Calculated maximum gap near the Fermi level, distance to the site's neighbours and change in volume per atom of point defects in crystals that contain cadmium

Calculations with SG4, carried out in VASP 6.6.1, provided the maximum gap near the Fermi level, distance to the site's neighbours and change in volume per atom of the 6 point defects in crystals that contain cadmium given in the table.

| crystal | crystal structure | defect | max. gap near the Fermi level (eV) | mean distance to neighbours (Å) | change in volume (%) |
|---|---|---|---|---|---|
| CdAg2SnSe2S2 | Fmm2 | Br-doped, cell of 32 atoms | 0.2 | 2.8894 | 2.214 |
| CdAs2 | I4_122 | Zn-doped, cell of 24 atoms | 0.3 | 2.5353 | −2.155 |
| CdAg2SnSeS3 | Cm | 8.33% Cl | 0.3 | 2.7687 | 1.242 |
| BeCdGe2P4 | I-4 | Sn-doped, cell of 40 atoms | 0.9 | 2.5115 | 1.145 |
| CdCu2SiS4 | Pmn2_1 | Ge-doped, cell of 32 atoms | 0.9 | 2.2382 | 0.833 |
| In2CdO4 | spinel | Ga-doped, cell of 56 atoms | 1.0 | 2.0367 | −1.204 |

The changes in volume per atom and distances to the site's neighbours in the table are broadly correlated: crystals with a larger change in volume per atom mostly show a larger distance to the site's neighbours. An exception to this trend is Ge-doped CdCu2SiS4: its change in volume per atom is larger than that of Zn-doped CdAs2 (0.833 % vs −2.155 %), yet its distance to the site's neighbours is smaller (2.2382 Å vs 2.5353 Å).